For 12 films with (11-20) faces, the electron affinity and minimum direct gap were computed at the PBE0@PBE level with GPAW 26.7.0. The values are given in the table. Prior to these calculations, the structures were relaxed with PBEsol.

| crystal | crystal structure | film | electron affinity (eV) | minimum direct gap (eV) |
|---|---|---|---|---|
| K4ZnAs2(11-20) | R-3m | 11.4 Å | 1.831 | 1.785 |
| GaN(11-20) | wurtzite | 11.1 Å | 3.320 | 3.785 |
| LiInO2(11-20) | R-3m | 6.4 Å | 3.377 | 3.884 |
| Li4PCl(11-20) | R-3m | 4.2 Å | 1.670 | 3.082 |
| AlAs(11-20) | wurtzite | 10.0 Å | 3.369 | 3.057 |
| AlGa2N3(11-20) | P3m1 | 6.3 Å | 3.211 | 3.947 |
| Ga2AsP(11-20) | P3m1 | 3.9 Å | 3.139 | 3.299 |
| MgCdS2(11-20) | P3m1 | 6.1 Å | 2.981 | 4.288 |
| LiAgCl2(11-20) | R-3m | 3.7 Å | 2.474 | 6.213 |
| BeCdSeS(11-20) | R3m | 7.7 Å | 3.056 | 3.972 |
| GeTe(11-20) | R3m | 8.3 Å | 3.634 | 1.619 |
| ZnCdTe2(11-20) | R3m | 4.4 Å | 2.615 | 3.623 |

No clear relation between the electron affinity and the minimum direct gap was found in this table. Averaged over the 3 crystals that contain lithium, the minimum direct gap was 4.393 eV. The remaining crystals averaged 3.264 eV.